Here 11 films with (100) faces are set out with their work function and density of states near the Fermi level. None of these figures is measured: each was computed with r2SCAN in VASP 6.6.1.

| crystal | crystal structure | film | work function (eV) | DOS within 0.2 eV of the Fermi level (states/eV per atom) |
|---|---|---|---|---|
| Cu2PS4(100) | I-42m | 13.3 Å | 6.026 | 0.85 |
| Cu2Pt(100) | P2_1/m | 8.9 Å | 5.234 | 0.39 |
| CoNiSi2(100) | P2_1 | 4.4 Å | 4.777 | 0.51 |
| GaNi7P2(100) | I4/mmm | 5.4 Å | 4.660 | 0.57 |
| W5Mo(100) | C2/m | 9.5 Å | 4.138 | 0.85 |
| ThPd2Si2(100) | I4/mmm | 6.3 Å | 4.125 | 0.57 |
| NbW2Mo3(100) | C2/m | 9.5 Å | 4.048 | 0.71 |
| Nb8Au(100) | I4/mmm | 9.7 Å | 3.797 | 1.20 |
| NbAsP(100) | C2/m | 11.9 Å | 3.749 | 0.26 |
| Nb2Ni(100) | I4/mcm | 9.2 Å | 3.595 | 1.15 |
| BaPtSi3(100) | I4mm | 4.4 Å | 3.416 | 0.51 |

No crystal in the table exceeds the work function of Cu2PS4(100), which is 6.026 eV, and none falls below that of BaPtSi3(100), which is 3.416 eV. No clear tendency links the work functions to the densities of states near the Fermi level of these crystals. The work function hardly distinguishes Nb8Au(100) (3.797 eV) from NbAsP(100) (3.749 eV), yet their densities of states near the Fermi level differ markedly, at 1.20 states/eV per atom and 0.26 states/eV per atom. Averaged over the 4 crystals that contain niobium, the work function comes to 3.797 eV, compared with 4.625 eV for the rest.